# Table of band gaps for crystals of two elements

This table contains band gaps of 11 crystals of two elements, computed at the HLE17 level with VASP. The crystal structures had been relaxed beforehand with HSE06. No calculation is involved in the mean atomic mass, which is fixed by the formula.

| crystal | structure | band gap (eV) | mean atomic mass (u) |
|---|---|---|---|
| In2O3 | R-3c | 1.993 | 55.5 |
| ScN | zinc blende | 2.972 | 29.5 |
| CaO | rock salt | 4.509 | 28.0 |
| SiGe | zinc blende | 1.294 | 50.4 |
| SnO2 | I-42d | 3.086 | 50.2 |
| PbSe | rock salt | 1.170 | 143.1 |
| GeO2 | I-42d | 4.672 | 34.9 |
| PtS | P4_2/m | 0.345 | 113.6 |
| K2O | antifluorite | 3.165 | 31.4 |
| AlN | wurtzite | 4.876 | 20.5 |
| SiC | P3m1 | 2.634 | 20.0 |

At the top of the range in band gap stands AlN with 4.876 eV. At the bottom stands PtS with 0.345 eV. Where the band gap is larger, the mean atomic mass is usually lower. An exception is seen for GeO2 and SiC: GeO2 has the larger band gap of the two (4.672 eV against 2.634 eV), yet its mean atomic mass is higher (34.9 u against 20.0 u).